**Calculated electron affinity, ionisation energy and minimum direct gap of films with (11-20) faces**

Each of the 14 films with (11-20) faces in the table was calculated with r2SCAN in the unnamed plane-wave code, and the rows give the resulting electron affinity, ionisation energy and minimum direct gap. The geometries come from a prior relaxation with PBEsol, a method other than the one used for the properties.

```
crystal            crystal structure             film  electron affinity (eV)  ionisation energy (eV)  minimum direct gap (eV)
NaCoO2(11-20)                   R-3m            8.7 Å                     3.0                     3.5                    0.478
YScInN3(11-20)                  P3m1            5.0 Å                     2.9                     3.6                    0.742
Zr2AuIrSn2(11-20)                R3m            4.5 Å                     3.9                     4.2                    0.266
TaSiC2(11-20)                    R3m            6.4 Å                     4.0                     4.4                    0.542
In2AgAuO4(11-20)               P-6m2            4.9 Å                     4.4                     4.7                    0.283
Mg3ZnO4(11-20)                  R-3m            7.5 Å                     2.9                     4.8                    1.872
SiGeSn(11-20)                   P3m1  6.2 Å, H-capped                     3.2                     4.8                    1.665
GaInSb2(11-20)                  P3m1            4.5 Å                     3.7                     5.2                    1.493
AlIn4Sb2P3(11-20)                R3m            4.3 Å                     3.6                     5.4                    2.020
MgSnAs2(11-20)                   R3m            4.3 Å                     4.1                     5.6                    1.608
AlAuTe2(11-20)                  P3m1            4.4 Å                     3.5                     5.7                    2.405
ScZn2Te3H(11-20)               P-6m2            3.9 Å                     4.7                     5.8                    1.107
MgGaInO4(11-20)                  R3m            6.7 Å                     4.0                     6.3                    2.395
ZnS(11-20)                       R3m            7.6 Å                     3.2                     6.4                    3.199
```

Of all crystals in the table, ZnS(11-20) has the largest minimum direct gap, at 3.199 eV, and Zr2AuIrSn2(11-20) the smallest, at 0.266 eV. As a rule, where the ionisation energy is higher, the minimum direct gap is larger too. The tendency does not hold for ScZn2Te3H(11-20) compared with Mg3ZnO4(11-20). With 5.8 eV its ionisation energy is higher than the 4.8 eV of Mg3ZnO4(11-20), while its minimum direct gap of 1.107 eV is smaller than 1.872 eV.